### Data for point defects in crystals that contain silicon: calculated distance to the site's neighbours and change in volume per atom

The table below lists the distance to the site's neighbours and change in volume per atom of 6 point defects in crystals that contain silicon. All values were calculated with CHGNet 0.3.0 in the chgnet package.

```
crystal	crystal structure	defect	mean distance to neighbours (Å)	change in volume (%)
Fe5Si3	P6_3/mcm	Co-doped, cell of 32 atoms	2.35	0.08
Co2NiSi6	I4/mmm	Ge-doped, cell of 36 atoms	2.40	0.56
Si3Sn	Pmma	25% Ga	2.63	-2.08
Si	diamond	3.12% C	2.01	-3.70
TiSiO4	C2	4.17% N, +0.5% biaxial strain in the (110) plane	1.74	0.41
NbSi2C3	I-4m2	V-doped, cell of 30 atoms	1.98	-1.59
```

For these crystals the change in volume per atom and the distance to the site's neighbours appear unrelated, at least in any way that is clear from the table.